## A look at density and maximum zone-centre phonon frequency without LO shift in crystals that contain arsenic

None of the values below were measured. The density and maximum zone-centre phonon frequency without LO shift of these 10 crystals that contain arsenic were calculated with rev-vdW-DF2 in VASP 6.6.1. The mean atomic mass is not a result of the calculations. It follows directly from the chemical formula.

```
crystal     structure  density (g/cm³)  max. phonon at Γ, no LO shift (cm⁻¹)  mean atomic mass (u)
AsI3              R-3             5.14                                194.57                113.91
WAs2           I4/mmm            10.08                                199.35                111.23
InAs      zinc blende             5.41                                202.28                 94.87
Ga2AsBr           R3m             4.32                                266.63                 73.57
SiPbSbAs          R3m             5.35                                414.60                107.99
Al2TlAsC         P4mm             5.54                                583.27                 69.06
LiAsO2           P4mm             3.87                                593.83                 28.46
BAs          P6_3/mmc             3.89                                816.71                 42.87
BAs             P-6m2             3.89                                823.47                 42.87
B3AsN2             Cm             3.55                               1166.08                 22.56
```

Looking at density alone, WAs2 leads with 10.08 g/cm³, and B3AsN2 trails with 3.55 g/cm³. Where the mean atomic mass is higher, the density is mostly higher too. Not every pair fits. With a mean atomic mass of 113.91 u, AsI3 is ahead of Al2TlAsC at 69.06 u, but its density of 5.14 g/cm³ is lower than the 5.54 g/cm³ of Al2TlAsC. Why would AsI3 be less dense than Al2TlAsC when its atoms are heavier? Its volume per atom is 36.786 Å³, against 20.685 Å³ for Al2TlAsC, and that accounts for the difference. Split the table in two. The 3 crystals that contain boron average 3.78 g/cm³ in density, the remainder 5.67 g/cm³.